We ran LDA calculations in Quantum ESPRESSO 7.5 for 7 crystals of space group P6_3/mmc. The table gives the resulting formation energy and volume per atom for each of them.

| crystal | formation energy (eV/atom) | volume per atom (Å³) |
|---|---|---|
| Ru3Mo | -0.0624 | 13.53 |
| Li2CuAs | -0.5463 | 13.91 |
| TaC | -0.4435 | 12.64 |
| ZrClF | -2.0541 | 21.49 |
| HfMn2 | -0.3084 | 13.10 |
| ZrSe2 | -1.1991 | 23.54 |
| SrO | -3.0155 | 19.21 |

At the top of the range, the volume per atom of ZrSe2 is largest, at 23.54 Å³. At the bottom sits TaC, with 12.64 Å³. Crystals with a higher formation energy mostly have a smaller volume per atom, though the trend is not strict. Compare Ru3Mo with TaC: the formation energy is higher for Ru3Mo (-0.0624 eV/atom against -0.4435 eV/atom), while the volume per atom is larger (13.53 Å³ against 12.64 Å³). ZrSe2 does not follow the tendency either. Its formation energy of -1.1991 eV/atom is higher than the -3.0155 eV/atom of SrO, while its volume per atom of 23.54 Å³ is larger than that of SrO, which is 19.21 Å³.